Table of longitudinal speed of sound, lattice parameter a and density of states near the Fermi level for a set of crystals of the CsCl type

For this screening we calculated the longitudinal speed of sound, lattice parameter a and density of states near the Fermi level of 6 crystals of the CsCl type using WC as implemented in GPAW, and the results are collected in the table.

```
crystal  longitudinal speed of sound (km/s)  a (Å)  DOS within 0.2 eV of the Fermi level (states/eV per atom)
MnFe                                   6.88  2.786                                                      1.106
LaZn                                   3.64  3.692                                                      1.011
YZn                                    4.41  3.517                                                      1.138
LiMg                                   6.09  3.430                                                      0.417
LiHg                                   2.58  3.286                                                      0.297
LiPb                                   2.61  3.523                                                      0.342
```

The longitudinal speed of sound spans from 2.58 km/s for LiHg up to 6.88 km/s for MnFe. The longitudinal speed of sound and the density of states near the Fermi level follow each other fairly well. A higher longitudinal speed of sound usually means a higher density of states near the Fermi level. Not every crystal fits, though. MnFe has a longitudinal speed of sound of 6.88 km/s against 4.41 km/s for YZn, but its density of states near the Fermi level, at 1.106 states/eV per atom, is lower than the 1.138 states/eV per atom of YZn.